The net spin moments per atom given here for 18 crystals that contain selenium were calculated, with r2SCAN as the method and VASP as the code. The relaxation of the structures was carried out with PBEsol, before the calculations reported here. The mean atomic mass is listed for reference and follows from the formula, not from any calculation.

```
crystal       structure  net moment per atom (μB)  mean atomic mass (u)
MnSeO4             Cmcm                      0.83                  33.0
Li2VSe2            I222                      0.60                  44.6
FeHSe2           P2_1/m                      0.00                  53.7
LiFeSe2          P6_3mc                      0.25                  55.2
KTiSe2              R3m                      0.25                  61.2
Cr3Ag2TeSeS5         P3                      0.17                  61.5
VSe                Cmcm                      0.00                  65.0
MnSe             Cmc2_1                      0.00                  67.0
CdFeSeS              Cm                      0.00                  69.8
ZrVSe4           P4/mmm                      0.35                  76.3
Y2Mn2Se7          Fd-3m                      0.57                  76.4
NbCrSe4            Cmmm                      0.47                  76.8
Cr3Ag2TeSe5S       P31m                      0.17                  77.2
Mn2TeSe            C222                      0.00                  79.1
MnIn2AgSe3S          Cm                      0.55                  82.7
La2AlFeSe6        Fm-3m                      0.42                  83.4
InMo4Se8          F-43m                      0.08                  87.0
Ta2NbVSe8          Pmmm                      0.18                  94.8
```

Compare Y2Mn2Se7 (mean atomic mass 76.4 u, net spin moment per atom 0.57 μB) with Cr3Ag2TeSe5S (mean atomic mass 77.2 u, net spin moment per atom 0.17 μB): close in the first, clearly apart in the second. Sorting by the mean atomic mass does not put the net spin moment per atom in any recognisable order here.